## Fermi velocity and degree of spin polarisation near the Fermi level for a set of crystals of two elements

FLEUR calculations at the PBEsol level gave the Fermi velocity and degree of spin polarisation near the Fermi level of 12 crystals of two elements shown in the table. Before the calculations, the structures were relaxed using PBE.

<table>
<tr><th>crystal</th><th>mean Fermi velocity (×10⁵ m/s)</th><th>degree of spin polarisation (%)</th></tr>
<tr><td>TiCu (CsCl type)</td><td>2.8</td><td>3</td></tr>
<tr><td>MnRu3 (Pmmm)</td><td>3.9</td><td>7</td></tr>
<tr><td>CoIr (R-3m)</td><td>4.0</td><td>14</td></tr>
<tr><td>CoRu (R-3m)</td><td>4.1</td><td>18</td></tr>
<tr><td>GaNi3 (Cu3Au type)</td><td>2.1</td><td>32</td></tr>
<tr><td>GaFe3 (Fm-3m)</td><td>2.5</td><td>43</td></tr>
<tr><td>CrB2 (P6/mmm)</td><td>2.8</td><td>46</td></tr>
<tr><td>Fe2Pd (Fmmm)</td><td>3.3</td><td>61</td></tr>
<tr><td>CoPt (C2/m)</td><td>3.2</td><td>65</td></tr>
<tr><td>Li3Fe (Cu3Au type)</td><td>1.9</td><td>71</td></tr>
<tr><td>TbO (rock salt)</td><td>0.8</td><td>91</td></tr>
<tr><td>VO2 (fluorite)</td><td>1.4</td><td>100</td></tr>
</table>

The degree of spin polarisation near the Fermi level is highest for VO2 (100 %) and lowest for TiCu (3 %). A higher degree of spin polarisation near the Fermi level usually goes together with a lower Fermi velocity in this table. CoPt has a higher degree of spin polarisation near the Fermi level than GaNi3 (65 % against 32 %), but its Fermi velocity is higher (3.2 ×10⁵ m/s against 2.1 ×10⁵ m/s).